Calculated mean nearest-neighbour distance and band gap of sheets that contain arsenic

Calculated values of the mean nearest-neighbour distance and band gap follow for 13 sheets that contain arsenic. The method is PBE, and the program is GPAW.

```
crystal,mean nearest-neighbour distance (Å),band gap (eV)
AlCuAsI,2.488,0.00
As4Se3S2O,2.320,1.01
SbAsTeSe2,2.794,0.72
Sc3SbAs2Te6Se3,2.820,0.65
ZrHfAs2Br2,2.690,0.00
ScAsTe2Se,2.823,0.51
Fe2AsI,2.513,0.00
ZrTiAs2Br2,2.597,0.00
Ga3As2N,2.061,0.00
Si2Ge4As3P3,2.373,1.44
TaAsBr,2.626,0.00
BiAsTe2S,2.845,0.91
GaAsTeSe2,2.672,0.24
```

Of the crystals in the table, 3 contain bromine. Their mean band gap is 0.00 eV, against 0.55 eV for the remaining ones. Sorting by the mean nearest-neighbour distance does not give any clear pattern in the band gap.